So far, 19 crystals that contain selenium have been calculated with PBE+D3(BJ) in GPAW, and their densities are listed in the table. Unlike the other columns, the mean atomic mass comes from the formula and not from the calculations.

```
crystal       structure  mean atomic mass (u)  density (g/cm³)
Sn4TeSe4S3         P3m1                  84.5             5.60
ZrNbSn4Se6S6       P3m1                  73.6             5.35
CdHgSeS            P3m1                 106.0             6.47
In2SeS2           P-3m1                  74.5             4.61
Hf3Ta2Se4S6        P3m1                  93.7             7.31
TaWSe4             C2/m                 113.4             9.19
VWMo2Se8          P-6m2                  88.2             7.48
HfWSe3S            P3m1                 105.2             8.26
Ga3In3Te2Se4         Cm                  93.7             5.44
Al2SeS            P-6m2                  41.2             2.98
NbW3Se6S2          P3m1                  98.5             8.40
W2Sn2Se5S3           Pm                  91.3             6.97
CuSe               Pmmn                  71.3             6.79
Pt3Te2Se3S         P3m1                 123.3             9.89
TaNbV2Se10           Cm                  83.2             5.09
Bi3SbTe3SeS2         Cm                 127.5             7.14
MoSeS                Pc                  69.0             6.21
CuSe3            P4/mmm                  75.1             5.97
HfSnSe4           P-3m1                 102.2             6.79
```

Looking across the table, mean atomic mass and density tend to rise together, although the trend is not strict. Against this trend, CdHgSeS has a higher mean atomic mass than VWMo2Se8 (106.0 u and 88.2 u), but its density of 6.47 g/cm³ is lower than the 7.48 g/cm³ of VWMo2Se8.

Although its atoms are heavier, CdHgSeS is the less dense of the two, because they take up more room: 27.213 Å³ per atom against 19.584 Å³ for VWMo2Se8. Density is mean atomic mass over volume per atom, so this accounts for the difference. On average, the density comes to 8.06 g/cm³ for the 5 crystals that contain tungsten, against 6.12 g/cm³ for the rest.